# A table of point defects in crystals that contain bismuth: distance to the site's neighbours, change in volume per atom and density of states near the Fermi level

The table brings together 15 point defects in crystals that contain bismuth and their distance to the site's neighbours, change in volume per atom and density of states near the Fermi level, every figure the result of a calculation with PBEsol, run in the unnamed code.

```
crystal      crystal structure                                                               defect  mean distance to neighbours (Å)  change in volume (%)  DOS within 0.4 eV of the Fermi level (states/eV per atom)
In5Bi2P3                 I-4m2                                                               20% Si                             2.53                  −4.9                                                      0.140
BaBiO3                     R-3                                           Ge-doped, cell of 30 atoms                             1.95                  −4.8                                                      0.114
KBi2                  I4_1/amd  Zr-doped, +3.6% biaxial strain in the (001) plane, cell of 24 atoms                             3.94                  −3.9                                                      0.502
Bi                        R-3m                                           Cd-doped, cell of 32 atoms                             3.16                  −2.1                                                      0.356
Cu3BiSe4                 I-42m                                            W-doped, cell of 32 atoms                             2.37                  −2.1                                                      0.498
Ag4SnBi                  F-43m                                           Si-doped, cell of 24 atoms                             3.29                  −2.1                                                      0.342
Bi2TeO2                 I4/mmm                                           Se-doped, cell of 25 atoms                             3.68                  −1.5                                                      0.075
La2BiO2                 I4/mmm                                            F-doped, cell of 25 atoms                             2.47                  −1.0                                                      0.180
Hf4BiAsP2                P-6m2                                           Ta-doped, cell of 32 atoms                             2.46                  −0.6                                                      0.255
ZnAlCu12Bi2              P-6m2                                                               25% Pb                             2.73                  −0.6                                                      0.307
Pt2Bi3                P6_3/mmc                                                             16.7% Pb                             2.84                  −0.4                                                      0.502
CaCdBiF                 P4/nmm                                           Sn-doped, cell of 32 atoms                             2.88                  −0.3                                                      0.118
NiAuSn6Bi2                  C2                                                             5.56% In                             3.04                  −0.2                                                      0.443
Pd9Sn2Bi                P4/mmm                                           Pb-doped, cell of 24 atoms                             2.84                   0.8                                                      0.348
Ba2Ag2BiP                P-6m2                                                             5.56% Cs                             3.62                   1.0                                                      0.100
```

No crystal in the table has a change in volume per atom above that of Ba2Ag2BiP with 5.56% Cs, which comes to 1.0 %, and none falls below that of In5Bi2P3 with 20% Si, at −4.9 %. There is no obvious pattern linking the change in volume per atom to the distance to the site's neighbours in this set.